Calculations with PBEsol, carried out in GPAW, provided the densities of states near the Fermi level of the 13 crystals that contain potassium given in the table. The mean atomic mass is given for reference and is derived from the chemical formula alone.

| crystal | DOS within 0.2 eV of the Fermi level (states/eV per atom) | mean atomic mass (u) |
|---|---|---|
| KHf2InSe6 (Amm2) | 0.22 | 98.5 |
| KCuWN2 (P-4m2) | 0.59 | 62.9 |
| KCuMoN2 (P-4m2) | 0.57 | 45.3 |
| KNbCuN2 (P-4m2) | 0.52 | 44.7 |
| K2TaBr6 (Fm-3m) | 0.85 | 82.1 |
| KCu4S3 (P4/mmm) | 0.43 | 48.7 |
| K2RhF6 (P-3m1) | 0.79 | 32.8 |
| KPbAs (P6_3/mmc) | 0.58 | 107.1 |
| KYMo2O6 (P4/mmm) | 0.36 | 41.6 |
| KMnSe2 (C2/c) | 0.54 | 63.0 |
| K2AgRuF6 (Fm-3m) | 0.76 | 40.1 |
| K2Cu2Br3Cl3 (Cm) | 0.57 | 55.1 |
| KSn2PCl6 (P4/mmm) | 1.37 | 52.0 |

The density of states near the Fermi level ranges from 0.22 states/eV per atom for KHf2InSe6 to 1.37 states/eV per atom for KSn2PCl6. For the crystals in the table, the density of states near the Fermi level gives no clear indication of the mean atomic mass. The density of states near the Fermi level of KCuMoN2 is 0.57 states/eV per atom, close to the 0.58 states/eV per atom of KPbAs, whereas the mean atomic mass is 45.3 u for KCuMoN2 and 107.1 u for KPbAs.